**Calculated change in volume per atom and distance to the site's neighbours for point defects in crystals that contain mercury**

We calculate the change in volume per atom and distance to the site's neighbours of 11 point defects in crystals that contain mercury with r2SCAN in GPAW and collect the values in the table below.

| crystal | crystal structure | defect | change in volume (%) | mean distance to neighbours (Å) |
|---|---|---|---|---|
| HgPd | P4/mmm | 25% Au | 2.856 | 2.959 |
| Zn5HgSe6 | Pm | 8.33% Cl | 2.383 | 2.673 |
| Cd2HgS3 | I-4m2 | Cl-doped, cell of 30 atoms | 1.988 | 2.787 |
| HgCdSe2 | Pmn2_1 | 6.25% Bi | 1.494 | 2.810 |
| CdHg4S5 | Imm2 | 20% As | 1.380 | 2.600 |
| ZnHg2Te3 | Imm2 | 16.7% Bi | 0.902 | 2.764 |
| Cd5HgTe3S3 | P3m1 | 11.1% Bi | 0.247 | 2.831 |
| CaHgGeSb2 | P-6m2 | 25% Sc | −0.875 | 3.536 |
| Zn3Hg3Te5S | P3m1 | 16.7% Cu | −1.278 | 2.606 |
| MgCd2Hg3Te6 | P3m1 | 16.7% Au | −1.546 | 2.750 |
| CsHg2 | cubic Laves | 25% Sn | −2.958 | 3.213 |

The change in volume per atom and the distance to the site's neighbours show no clear relation in this table. HgPd with 25% Au has the largest change in volume per atom in the table, 2.856 %, and CsHg2 with 25% Sn the smallest, −2.958 %.